Table of minimum direct gap and electron affinity for films with (11-20) faces

For 11 films with (11-20) faces, the minimum direct gap and electron affinity were calculated with HSE06 using VASP, and the results are collected below. Each crystal structure had first been relaxed with PBEsol, and these calculations build on that.

| crystal | crystal structure | film | minimum direct gap (eV) | electron affinity (eV) |
|---|---|---|---|---|
| KCaCO3F(11-20) | – | 8 Å, O at the surface | 5.5 | 1.6 |
| ScAlN2(11-20) | P3m1 | 10.0 Å | 3.3 | 1.7 |
| Cd2SeS(11-20) | P3m1 | 4.2 Å | 3.2 | 3.4 |
| Mg2Zn2TeSe3(11-20) | – | 8 Å, Te at the surface | 3.2 | 3.2 |
| CdZnS2(11-20) | R3m | 9.8 Å | 3.1 | 3.6 |
| AlAs(11-20) | wurtzite | 8.0 Å | 2.4 | 3.6 |
| MgGeN2(11-20) | P3m1 | 8.0 Å | 2.0 | 3.7 |
| GaSb(11-20) | wurtzite | 8.6 Å | 1.9 | 3.6 |
| CdHg2Se3(11-20) | P3m1 | 6.5 Å | 1.7 | 4.2 |
| GaInSb2(11-20) | P3m1 | 11.1 Å | 1.4 | 3.7 |
| MgSnN2(11-20) | P3m1 | 6.8 Å | 1.4 | 4.5 |

A larger minimum direct gap tends to come with a smaller electron affinity in this table. CdHg2Se3(11-20) does not fit this tendency. Its minimum direct gap is larger than that of GaInSb2(11-20) (1.7 eV against 1.4 eV), yet its electron affinity is larger (4.2 eV against 3.7 eV).